The table holds 21 films that contain germanium. It lists their electron affinity, ionisation energy and band gap. VASP 6.6.1 was used to compute these with r2SCAN.

```
crystal	crystal structure	film	electron affinity (eV)	ionisation energy (eV)	band gap (eV)
TiGeO4(010)	Cmmm	12.9 Å	6.4	8.12	1.746
GeSnO4(100)	P-42_1m	4.6 Å	5.6	8.80	3.168
Ge3N4(0001)	P6_3/m	4.6 Å	5.6	6.32	0.708
Si2Ge2Cl(0001)	–	13 Å, H-capped, Cl at the surface	5.4	6.11	0.728
CdCu2GeSe4(100)	I-42m	14.3 Å	5.0	5.76	0.775
SrGeTeO6(11-20)	P312	7.6 Å	4.9	7.00	2.128
SiGeO4(100)	Cmmm	12.3 Å	4.8	8.44	3.613
GeO2(101)	rutile	4.8 Å	4.5	8.58	4.042
GeTe(11-20)	R3m	8.4 Å	4.1	4.89	0.812
SiGeN2O(010)	Cc	5.6 Å	4.1	6.58	2.513
Al4GeO8(001)	C2/m	22.8 Å	4.0	6.87	2.823
MgGeN2(11-20)	R3m	9.6 Å	4.0	5.04	1.065
BaLi2GeS4(100)	I-42m	16.7 Å	3.8	6.36	2.528
GeSnSe2(110)	Cmc2_1	8.3 Å	3.8	4.78	0.954
GeSn4Te4Se(11-20)	R3m	4.3 Å	3.8	4.91	1.116
Ge2Sn(100)	C2/m	6.3 Å, H-capped	3.7	4.78	1.039
SiGe(10-10)	wurtzite	13.6 Å, H-capped	3.5	4.44	0.929
ThGeO4(110)	I4_1/amd	12.8 Å	3.2	7.35	4.152
SiGe2(100)	Imma	4.0 Å, H-capped	2.7	5.09	2.379
CsGeBr2Cl(010)	Cm	8.0 Å	2.7	6.15	3.479
Mg2Ge(111)	antifluorite	14.7 Å	2.6	3.32	0.723
```

The highest ionisation energy belongs to GeSnO4(100), with 8.80 eV. The lowest belongs to Mg2Ge(111), with 3.32 eV. Crystals with a larger band gap mostly have a higher ionisation energy as well. This is a tendency, not a strict rule. Compare Ge2Sn(100) with Ge3N4(0001). The band gap is larger for Ge2Sn(100), at 1.039 eV against 0.708 eV. The ionisation energy of Ge2Sn(100), 4.78 eV, is nevertheless lower than that of Ge3N4(0001), 6.32 eV. CsGeBr2Cl(010) and TiGeO4(010) are also an exception. CsGeBr2Cl(010) has the larger band gap, with 3.479 eV against 1.746 eV. Yet its ionisation energy is lower, with 6.15 eV against 8.12 eV. The mean ionisation energy is 7.72 eV for the 8 crystals that contain oxygen. It is 5.23 eV for the others. The band gap hardly differs between Si2Ge2Cl(0001) and Mg2Ge(111). It is 0.728 eV and 0.723 eV. The ionisation energy is clearly different, at 6.11 eV and 3.32 eV.